## Exercise: density, volume per atom and band gap for crystals of space group Ibam

We look at 11 crystals of space group Ibam. The table gives their density, volume per atom and band gap. The values were calculated in the unnamed code with r2SCAN.

```
crystal    density (g/cm³)  volume per atom (Å³)  band gap (eV)
Rb2MnS2                3.2                29.991            2.1
Cs2MnS2                3.8                33.410            2.0
K2MnS2                 2.4                27.291            1.9
K2NaAlAs2              2.8                27.116            1.6
K2GeAs2                3.2                30.881            1.1
K2PbAs2                4.1                35.536            0.8
Lu2Ru3Si5              8.4                15.772            0.0
Lu2Ni3Si5              7.7                14.357            0.0
Ta8Ni3Pt              15.7                15.993            0.0
Mo                    10.0                15.923            0.0
Ti                     4.6                17.293            0.0
```

The volume per atom ranges from 14.357 Å³ for Lu2Ni3Si5 to 35.536 Å³ for K2PbAs2. There is a trend. A larger volume per atom tends to go with a larger band gap. The trend fails for K2PbAs2 and Rb2MnS2. Their volume per atom values are 35.536 Å³ and 29.991 Å³. Their band gap values are 0.8 eV and 2.1 eV. The band gap of K2PbAs2 is smaller, although its volume per atom is larger. K2GeAs2 and K2MnS2 give a second exception. K2GeAs2 has the larger volume per atom, 30.881 Å³ against 27.291 Å³. Yet its band gap is smaller, at 1.1 eV against 1.9 eV for K2MnS2. Going down the group in K2MnS2 27.291 Å³, Rb2MnS2 29.991 Å³, Cs2MnS2 33.410 Å³, the volume per atom rises step by step.